Let me start with what is in the table: 8 point defects in crystals that contain lithium and their distance to the site's neighbours and change in volume per atom, each value from a VASP 6.6.1 calculation with PBE.

```
crystal,crystal structure,defect,mean distance to neighbours (Å),change in volume (%)
Li4IN,R-3m,6.25% Ni,1.780,-0.67
LiAgF2,P3m1,"Cd-doped, cell of 36 atoms",2.235,1.27
Ba2LiOsO6,Fm-3m,25% Sr,2.852,-2.37
Li2AgF4,C2/c,25% Mg,2.003,5.09
Ba3Na2SrLi2H12,P-4m2,"Mg-doped, cell of 40 atoms",1.934,2.06
Li2Se,antifluorite,"12.5% Zn, +0.5% biaxial strain in the (110) plane",2.747,3.19
LiAg,R-3m,"In-doped, cell of 32 atoms",2.913,1.37
Li2Fe2AsP,P4mm,"O-doped, cell of 24 atoms",1.953,-2.04
```

Here the change in volume per atom doesn't say much about the distance to the site's neighbours, and the two don't line up in any clear way. Nothing in the table has a distance to the site's neighbours above that of In-doped LiAg, 2.913 Å, or below that of Li4IN with 6.25% Ni, 1.780 Å.